This table collects calculated densities of states near the Fermi level for 10 crystals of space group P4/mmm. The calculations used PBE and were carried out in FLEUR. All structures had previously been relaxed with PBEsol. Unlike the other columns, the mean atomic mass follows from the formula alone.

```json
[
  {"crystal": "InAuPd6", "mean atomic mass (u)": 119, "DOS within 0.2 eV of the Fermi level (states/eV per atom)": 0.9},
  {"crystal": "Ga2FeAu", "mean atomic mass (u)": 98, "DOS within 0.2 eV of the Fermi level (states/eV per atom)": 0.5},
  {"crystal": "NbCo2Ru", "mean atomic mass (u)": 78, "DOS within 0.2 eV of the Fermi level (states/eV per atom)": 1.0},
  {"crystal": "Al2RhRu", "mean atomic mass (u)": 64, "DOS within 0.2 eV of the Fermi level (states/eV per atom)": 0.4},
  {"crystal": "MnFeNi5Pd", "mean atomic mass (u)": 64, "DOS within 0.2 eV of the Fermi level (states/eV per atom)": 0.7},
  {"crystal": "Zr3HfC4", "mean atomic mass (u)": 63, "DOS within 0.2 eV of the Fermi level (states/eV per atom)": 0.1},
  {"crystal": "BaHfFe2O6", "mean atomic mass (u)": 52, "DOS within 0.2 eV of the Fermi level (states/eV per atom)": 0.5},
  {"crystal": "Li3Ag2", "mean atomic mass (u)": 47, "DOS within 0.2 eV of the Fermi level (states/eV per atom)": 0.3},
  {"crystal": "CaCdO2", "mean atomic mass (u)": 46, "DOS within 0.2 eV of the Fermi level (states/eV per atom)": 0.1},
  {"crystal": "CoNiSi4", "mean atomic mass (u)": 38, "DOS within 0.2 eV of the Fermi level (states/eV per atom)": 0.2}
]
```

For MnFeNi5Pd and Zr3HfC4, the mean atomic mass hardly differs (64 u against 63 u), whereas the density of states near the Fermi level differs markedly (0.7 states/eV per atom against 0.1 states/eV per atom). Ranked by mean atomic mass, the crystals largely follow the same ranking in density of states near the Fermi level, but the match is not exact. Compare Zr3HfC4 and Li3Ag2: the mean atomic mass is 63 u for Zr3HfC4 and 47 u for Li3Ag2, so Zr3HfC4 has the higher mean atomic mass. Its density of states near the Fermi level is nevertheless lower, at 0.1 states/eV per atom against 0.3 states/eV per atom.